**Crystals that contain copper: effective electron masses**

For 15 crystals that contain copper the calculated effective electron masses are given below. The calculations used PBE and were run in FLEUR. Structural relaxation was done beforehand with PBEsol. The mean atomic mass column comes from the formulas, not from the calculations.

```
crystal    structure  electron mass (mₑ)  mean atomic mass (u)
CuScO2      P6_3/mmc                1.00                  35.1
Cu2O           Pn-3m                0.96                  47.7
LiCuF2      P6_3/mmc                0.88                  27.1
CuScO2          R-3m                0.66                  35.1
AlGaCu2O4      P-3m1                0.55                  36.0
GaInCu2O4       P2/m                0.48                  47.0
GaInCu2O4      P-3m1                0.47                  47.0
KTiCuN2        P-4m2                0.46                  35.7
Cu2Se          Pn-3m                0.35                  68.7
K2CuAsCl6      Fm-3m                0.35                  42.9
CuAgCl2         P3m1                0.21                  60.6
CuSbS2          P3m1                0.20                  62.4
CuAgBr2         P3m1                0.14                  82.8
NaMgCuTe2      P-4m2                0.13                  73.2
NaCdCuTe2      P-4m2                0.06                  90.8
```

In most pairs of crystals, the one with the higher mean atomic mass has the smaller effective electron mass. The tendency does not hold for Cu2O and KTiCuN2. Although Cu2O has the higher mean atomic mass, 47.7 u compared with 35.7 u, its effective electron mass of 0.96 mₑ is larger than the 0.46 mₑ of KTiCuN2.

The calculations do not establish that each of these crystals can be made. Some of them are, for now, only on paper.